Computed density and mean nearest-neighbour distance for crystals of space group P4/mmm

Below are 11 crystals of space group P4/mmm. Their density and mean nearest-neighbour distance were calculated with PET-OMAD-S. The program was UPET 0.3.1. Note the difference between the columns. The mean atomic mass follows from the formula, not from the calculations.

| crystal | density (g/cm³) | mean nearest-neighbour distance (Å) | mean atomic mass (u) |
|---|---|---|---|
| In2Pt8As | 17.50 | 2.681 | 169.6 |
| LuInN2 | 10.38 | 2.328 | 79.5 |
| HfTi3 | 7.47 | 2.865 | 80.5 |
| ZrAl2PbO6 | 7.35 | 1.985 | 44.8 |
| TaAl6W | 7.20 | 2.693 | 65.8 |
| BeHgS2 | 6.73 | 2.547 | 68.4 |
| TiTaAl5Mo | 6.10 | 2.728 | 57.5 |
| LiZr2BiO6 | 6.02 | 2.201 | 49.4 |
| SrSnTe2 | 5.68 | 3.230 | 115.4 |
| Sr2ScVO6 | 5.00 | 2.067 | 36.7 |
| SrLa | 4.55 | 3.737 | 113.3 |

The largest mean nearest-neighbour distance in the table belongs to SrLa, at 3.737 Å. The smallest belongs to ZrAl2PbO6, at 1.985 Å. The mean atomic mass and the mean nearest-neighbour distance tend to rise together. There may be exceptions. Not every pair follows the trend. For In2Pt8As, the mean atomic mass is 169.6 u and the mean nearest-neighbour distance is 2.681 Å. For HfTi3, they are 80.5 u and 2.865 Å. So In2Pt8As has the higher mean atomic mass but the smaller mean nearest-neighbour distance. LuInN2 and TiTaAl5Mo are another exception. LuInN2 has the higher mean atomic mass, with 79.5 u against 57.5 u. Yet its mean nearest-neighbour distance of 2.328 Å is smaller than that of TiTaAl5Mo, which is 2.728 Å.